For 7 crystals that contain molybdenum, the table gives the minimum optical phonon frequency and bulk modulus as calculated with PBE in the unnamed plane-wave code.

```
crystal            min. optical phonon at Γ (cm⁻¹)  bulk modulus (GPa)
NbMoN2 (R-3m)                                102.7              316.11
W2Mo5 (C2/m)                                 143.1              272.46
AuIrMo6 (Pm-3)                                86.3              252.66
NbMo5 (P2/m)                                 136.7              244.17
NbNiMo2 (Heusler)                            100.3              209.33
ReMoO6 (P4mm)                                 57.0              177.91
MoPb2 (P6_222)                                43.2               88.26
```

In general, the bulk modulus is higher for crystals whose minimum optical phonon frequency is higher. One exception is W2Mo5, whose minimum optical phonon frequency (143.1 cm⁻¹) is higher than that of NbMoN2 (102.7 cm⁻¹) while its bulk modulus (272.46 GPa) is lower than that of NbMoN2 (316.11 GPa).